The values in the table come from PBE calculations in VASP 6.6.1 and give the distance to the site's neighbours and density of states near the Fermi level of 17 point defects in crystals that contain silicon.

| crystal | crystal structure | defect | mean distance to neighbours (Å) | DOS within 0.4 eV of the Fermi level (states/eV per atom) |
|---|---|---|---|---|
| Si4GeC3 | Cm | 8.33% As | 2.397 | 0.098 |
| Si4Ge2SnC3 | P3m1 | 25% Ga | 2.078 | 0.140 |
| Si2GeC | P3m1 | 5.56% Ga | 2.340 | 0.155 |
| RuSi | CsCl type | Hf-doped, cell of 32 atoms | 2.641 | 0.177 |
| CaSi2 | CdI2 type | In-doped, cell of 27 atoms | 2.577 | 0.188 |
| W2MoSi4Ge2 | Cm | Ga-doped, cell of 27 atoms | 2.688 | 0.196 |
| Si3C | P3m1 | N-doped, cell of 36 atoms | 2.047 | 0.206 |
| WSi2 | I4/mmm | 20% V | 2.586 | 0.227 |
| PdSi | Pnma | 25% Ga | 2.646 | 0.244 |
| CoNi2Si6 | P-3m1 | 16.7% In | 2.590 | 0.288 |
| TiSi2 | Fddd | Ta-doped, −3% biaxial strain in the (010) plane, cell of 36 atoms | 2.662 | 0.327 |
| Pt3SiGe | Cmcm | Sn-doped, cell of 30 atoms | 2.710 | 0.328 |
| FeNiSi4 | R-3m | Co-doped, cell of 24 atoms | 2.320 | 0.364 |
| TiNbSi2 | Immm | Ta-doped, cell of 32 atoms | 2.814 | 0.516 |
| TiSi | Cmmm | 25% Ge | 2.781 | 0.644 |
| SrNbRu2Si2 | P4mm | 12.5% Bi | 2.915 | 0.644 |
| Mo5Si3 | P6_3/mcm | Cr-doped, cell of 32 atoms | 2.925 | 0.827 |

Cr-doped Mo5Si3 has the largest distance to the site's neighbours in the table, 2.925 Å, and N-doped Si3C has the smallest, 2.047 Å. Where the density of states near the Fermi level is higher, the distance to the site's neighbours is mostly larger too. The tendency does not hold for Co-doped FeNiSi4 and Ga-doped W2MoSi4Ge2. With 0.364 states/eV per atom against 0.196 states/eV per atom, Co-doped FeNiSi4 has the higher density of states near the Fermi level, yet its distance to the site's neighbours is smaller: 2.320 Å against 2.688 Å. Averaged over the 4 crystals that contain carbon, the distance to the site's neighbours is 2.216 Å, compared with 2.681 Å for the rest.